### Calculated change in volume per atom and distance to the site's neighbours for a set of point defects in crystals that contain germanium

The table below gives the change in volume per atom and distance to the site's neighbours of 11 point defects in crystals that contain germanium, all calculated with SevenNet-0+D3(BJ) in SevenNet.

| crystal | crystal structure | defect | change in volume (%) | mean distance to neighbours (Å) |
|---|---|---|---|---|
| Si2GeO6 | C2 | 25% Al | 4.055 | 1.7526 |
| CdAg2GeTe4 | I-42m | Sb-doped, cell of 32 atoms | 1.491 | 2.8478 |
| ZnGeN2 | R3m | O-doped, cell of 28 atoms | 2.289 | 2.1124 |
| GeC | P6_3mc | B-doped, cell of 36 atoms | −2.762 | 1.7489 |
| HfGeSn2O8 | Cmm2 | Ga-doped, cell of 24 atoms | −1.382 | 2.0182 |
| Cu2GeO4 | I4_1/amd | S-doped, cell of 28 atoms | 3.822 | 2.1728 |
| ZnGeSeC | I2_12_12_1 | 12.5% Li | 0.277 | 2.1382 |
| Si3Ge3N8 | R-3m | C-doped, cell of 28 atoms | 1.049 | 1.9147 |
| Ge3N4 | P6_3/m | Se-doped, cell of 28 atoms | 5.293 | 2.3516 |
| SiGe4Sn | P3m1 | As-doped, cell of 36 atoms | 0.300 | 2.5000 |
| Mg2Ge | antifluorite | Al-doped, cell of 48 atoms | −0.419 | 2.6507 |

Sorting by change in volume per atom does not sort the distance to the site's neighbours in any recognizable way.